Formation energy, mean nearest-neighbour distance and minimum direct gap for crystals that contain oxygen

For 9 crystals that contain oxygen, the formation energy, mean nearest-neighbour distance and minimum direct gap were calculated with PBE in Quantum ESPRESSO 7.5. The values are given below. Values of mean atomic mass follow directly from the chemical formula.

| crystal | formation energy (eV/atom) | mean atomic mass (u) | mean nearest-neighbour distance (Å) | minimum direct gap (eV) |
|---|---|---|---|---|
| BaMgSe2O7 (Ama2) | -1.4833 | 39.2 | 1.868 | 0.38 |
| MgCo2O4 (spinel) | -1.5500 | 29.5 | 1.936 | 0.97 |
| NbCuO3 (R-3c) | -1.8764 | 40.9 | 1.997 | 0.37 |
| TaNO (P2_1/c) | -1.9310 | 70.3 | 2.031 | 2.22 |
| MgZnO2 (P-6m2) | -2.0049 | 30.4 | 2.024 | 1.94 |
| Ca4PdO6 (R-3c) | -2.2933 | 33.0 | 2.179 | 1.77 |
| ZrSi2GeO8 (I-4m2) | -2.4246 | 29.0 | 1.712 | 1.28 |
| LiLaHfTiO6 (F-43m) | -3.0417 | 46.8 | 2.132 | 2.45 |
| Zr2TiO6 (P-3m1) | -3.1455 | 36.3 | 2.128 | 2.03 |

The minimum direct gap and the mean nearest-neighbour distance tend to increase together. An exception is TaNO: its minimum direct gap is larger than that of Ca4PdO6 (2.22 eV against 1.77 eV), yet its mean nearest-neighbour distance is smaller (2.031 Å against 2.179 Å). Mean nearest-neighbour distance: maximum for Ca4PdO6 (2.179 Å), minimum for ZrSi2GeO8 (1.712 Å).

Calculations like these leave open whether all of the crystals can be made, and some of them exist only on paper.